Calculated mean nearest-neighbour distance and density across crystals of space group Cmcm that contain selenium

Calculations with r2SCAN+D3(BJ) in VASP 6.6.1 supplied the mean nearest-neighbour distance and density shown here for 9 crystals of space group Cmcm that contain selenium. Unlike the other columns, the mean atomic mass comes directly from the formula, not from calculation.

\begin{tabular}{lrrr}
\hline
crystal & mean nearest-neighbour distance (Å) & density (g/cm³) & mean atomic mass (u) \\
\hline
TaSe5 & 2.522 & 6.5 & 96 \\
CuBiSeCl2 & 2.612 & 6.2 & 84 \\
TiSe5 & 2.491 & 5.1 & 74 \\
CuSe & 2.343 & 6.2 & 71 \\
NbAuSe2O7 & 1.818 & 6.1 & 51 \\
NbAgSe2O7 & 1.817 & 5.2 & 43 \\
NbCuSe2O7 & 1.800 & 4.9 & 39 \\
NaNbSe2O7 & 1.811 & 4.3 & 35 \\
LiNbSe2O7 & 1.797 & 4.2 & 34 \\
\hline
\end{tabular}

Crystals with a higher mean atomic mass mostly have a larger mean nearest-neighbour distance as well, though not without exceptions. For TaSe5 (mean atomic mass 96 u, mean nearest-neighbour distance 2.522 Å) and CuBiSeCl2 (mean atomic mass 84 u, mean nearest-neighbour distance 2.612 Å), the tendency fails: the higher mean atomic mass belongs to TaSe5, yet its mean nearest-neighbour distance is smaller.

For NbCuSe2O7 1.800 Å, NbAgSe2O7 1.817 Å, NbAuSe2O7 1.818 Å, where one element moves down its group, the mean nearest-neighbour distance goes up at every step. CuBiSeCl2 has the largest mean nearest-neighbour distance in the table, at 2.612 Å, and LiNbSe2O7 the smallest, at 1.797 Å.